# A table of defect formation energy and density of states near the Fermi level for point defects in crystals that contain tungsten

For 12 point defects in crystals that contain tungsten we list here the defect formation energy and density of states near the Fermi level, which were obtained from calculations with PBE+D3(BJ), carried out in VASP.

```
crystal     crystal structure                                               defect  defect formation energy (eV)  DOS within 0.4 eV of the Fermi level (states/eV per atom)
NbW3SeS7                 P3m1     Se-on-S antisite (site 2 of 7), cell of 36 atoms                         0.521                                                      0.192
NbW2MoS8                P-6m2            S vacancy (site 2 of 4), cell of 35 atoms                         2.902                                                      0.213
W2Mo2Te7Se                 Pm  Mo vacancy (next to 6 Te and 2 W), cell of 23 atoms                         2.283                                                      0.452
NbWSe2S2                P-6m2                   Se-on-W antisite, cell of 24 atoms                         5.110                                                      0.515
VWSe4                   P-6m2                    V-on-W antisite, cell of 24 atoms                        −0.217                                                      0.416
NbW3Se8                  Pmm2    Nb-on-Se antisite (site 2 of 4), cell of 24 atoms                         3.153                                                      0.191
TiWMo2Se8               P-6m2                  Ti-on-Mo antisite, cell of 36 atoms                        −0.413                                                      0.334
TaWSe2S2                P-6m2                   Ta-on-W antisite, cell of 24 atoms                        −1.027                                                      0.460
NbWTe2S2                P-6m2                          W vacancy, cell of 23 atoms                         2.079                                                      0.585
NbWS4                   P-6m2            S vacancy (next to 3 W), cell of 23 atoms                         3.781                                                      0.421
TaW3Se8                 P-6m2            W vacancy (site 1 of 2), cell of 35 atoms                         4.958                                                      0.442
NbW2MoSe8                Pmm2                     O interstitial, cell of 25 atoms                        −0.343                                                      0.088
```

No clear connection between the defect formation energy and the density of states near the Fermi level can be made out in this table. Among these crystals the density of states near the Fermi level is highest for the W vacancy in NbWTe2S2, at 0.585 states/eV per atom, and lowest for the O interstitial in NbW2MoSe8, at 0.088 states/eV per atom.